# Mean nearest-neighbour distance, minimum direct gap, electron affinity and surface energy across films that contain oxygen

Calculated values of mean nearest-neighbour distance, minimum direct gap, electron affinity and surface energy for 8 films that contain oxygen follow. All runs used revPBE in SIESTA 5.4.2.

| crystal | crystal structure | film | mean nearest-neighbour distance (Å) | minimum direct gap (eV) | electron affinity (eV) | surface energy (J/m²) |
|---|---|---|---|---|---|---|
| Ta2O5(010) | Pmmn | 6.6 Å | 1.9432 | 2.83 | 3.406 | 0.6 |
| YTaO4(100) | I-4m2 | 4.0 Å | 1.9726 | 4.73 | 2.305 | 0.5 |
| NaBiO2(001) | C2/c | 9.6 Å | 2.2546 | 1.76 | 2.439 | 0.3 |
| Nb2O5(100) | C2/m | 12.9 Å | 1.8733 | 2.17 | 4.146 | 0.6 |
| HfGeO4(10-10) | P6_3mc | 5.2 Å | 1.8091 | 1.24 | 4.198 | 1.1 |
| TiO2(001) | rutile | 7.4 Å | 1.8878 | 1.53 | 3.893 | 1.4 |
| HfO2(001) | rutile | 8.1 Å | 2.0157 | 3.35 | 1.650 | 1.9 |
| In2O3(0001) | R-3c | 9.8 Å | 2.1343 | 1.35 | 5.210 | 1.0 |

The minimum direct gap ranges from 1.24 eV for HfGeO4(10-10) to 4.73 eV for YTaO4(100). Where the electron affinity is larger, the minimum direct gap is mostly smaller. One exception: Ta2O5(010) has a larger electron affinity than NaBiO2(001) (3.406 eV against 2.439 eV), while its minimum direct gap is larger (2.83 eV against 1.76 eV).